The mean nearest-neighbour distance and band gap shown here for 7 crystals of space group Cc were obtained by calculation, with PBE as the method and VASP 6.6.1 as the program. The mean atomic mass comes straight from the formula and is not an outcome of the calculations.

```
crystal	mean nearest-neighbour distance (Å)	mean atomic mass (u)	band gap (eV)
AlIn3As4	2.58	84	0.0
LaPd3I2N2	2.22	92	0.0
Si3Ge4Sn	2.44	62	0.0
In3SbP2	2.62	88	0.0
Hg4GeS6	2.41	97	0.4
SiGeSnO6	1.73	35	2.4
SiC2N4	1.45	15	1.6
```

As a rule, though not a strict one, the crystals with a larger mean nearest-neighbour distance are those with a smaller band gap. The tendency does not always hold. For Hg4GeS6 the mean nearest-neighbour distance is 2.41 Å, for LaPd3I2N2 it is 2.22 Å. The band gap of Hg4GeS6 is 0.4 eV, which is larger than the 0.0 eV of LaPd3I2N2. Of all the crystals listed, In3SbP2 has the largest mean nearest-neighbour distance (2.62 Å) and SiC2N4 the smallest (1.45 Å).